Calculated ionisation energy, minimum direct gap and electron affinity for 7 films with (110) faces that contain nitrogen (PBE0@PBE, GPAW). These calculations use geometries relaxed earlier with r2SCAN.

```json
[
  {"crystal": "Ge2N2O(110)", "crystal structure": "Cmc2_1", "film": "19.7 Å", "ionisation energy (eV)": 7.9, "minimum direct gap (eV)": 4.5, "electron affinity (eV)": 3.532},
  {"crystal": "BN(110)", "crystal structure": "zinc blende", "film": "3.8 Å", "ionisation energy (eV)": 7.5, "minimum direct gap (eV)": 2.9, "electron affinity (eV)": 4.899},
  {"crystal": "AlN(110)", "crystal structure": "zinc blende", "film": "6.2 Å", "ionisation energy (eV)": 7.0, "minimum direct gap (eV)": 4.7, "electron affinity (eV)": 2.532},
  {"crystal": "GaN(110)", "crystal structure": "zinc blende", "film": "6.4 Å", "ionisation energy (eV)": 7.0, "minimum direct gap (eV)": 3.6, "electron affinity (eV)": 3.501},
  {"crystal": "H4BrN(110)", "crystal structure": "P-43m", "film": "5.6 Å", "ionisation energy (eV)": 7.0, "minimum direct gap (eV)": 5.7, "electron affinity (eV)": 1.245},
  {"crystal": "LiSi2N3(110)", "crystal structure": "Cmc2_1", "film": "13.8 Å", "ionisation energy (eV)": 6.7, "minimum direct gap (eV)": 6.0, "electron affinity (eV)": 0.960},
  {"crystal": "Al2InN3(110)", "crystal structure": "Cmc2_1", "film": "9.8 Å", "ionisation energy (eV)": 6.6, "minimum direct gap (eV)": 3.5, "electron affinity (eV)": 3.130}
]
```

In crystals whose electron affinity is larger, the minimum direct gap is mostly smaller. Ge2N2O(110) goes against this: its electron affinity is larger than that of Al2InN3(110) (3.532 eV against 3.130 eV), yet its minimum direct gap of 4.5 eV is larger than the 3.5 eV of Al2InN3(110). Range of electron affinity: from 0.960 eV for LiSi2N3(110) up to 4.899 eV for BN(110).